Results of a calculation of minimum direct gap and effective hole mass for crystals of two elements

In a series of FLEUR MaX-R8.1 calculations with PBE, the minimum direct gap and effective hole mass were determined for 6 crystals of two elements, and the table summarizes the outcome. As a preliminary step, the crystal structures had been relaxed with PBE+D3(BJ), and these structures were then used unchanged. The mean atomic mass is included for comparison. It follows from the formula and is not an outcome of the calculations.

| crystal | structure | mean atomic mass (u) | minimum direct gap (eV) | hole mass (mₑ) |
|---|---|---|---|---|
| MoS2 | P6_3/mmc | 53.36 | 1.70 | 0.7 |
| HfS2 | CdI2 type | 80.87 | 1.78 | 0.6 |
| WS2 | P6_3/mmc | 82.65 | 1.84 | 0.6 |
| HgO | Pnma | 108.29 | 1.49 | 1.3 |
| WSe2 | P6_3/mmc | 113.93 | 1.57 | 0.8 |
| AuBr | P4_2/ncm | 138.44 | 1.52 | 0.7 |

The calculated minimum direct gap reaches its largest value for WS2, namely 1.84 eV, and its smallest for HgO, namely 1.49 eV. Crystals with a larger effective hole mass tend to have a smaller minimum direct gap, although the trend is not strict. One pair that departs from this trend is WSe2 and AuBr. Although the effective hole mass of WSe2 is larger (0.8 mₑ compared with 0.7 mₑ), its minimum direct gap of 1.57 eV is larger than the 1.52 eV found for AuBr. Averaged over the 3 crystals that contain sulfur, the minimum direct gap comes to 1.77 eV, compared with 1.53 eV for the others.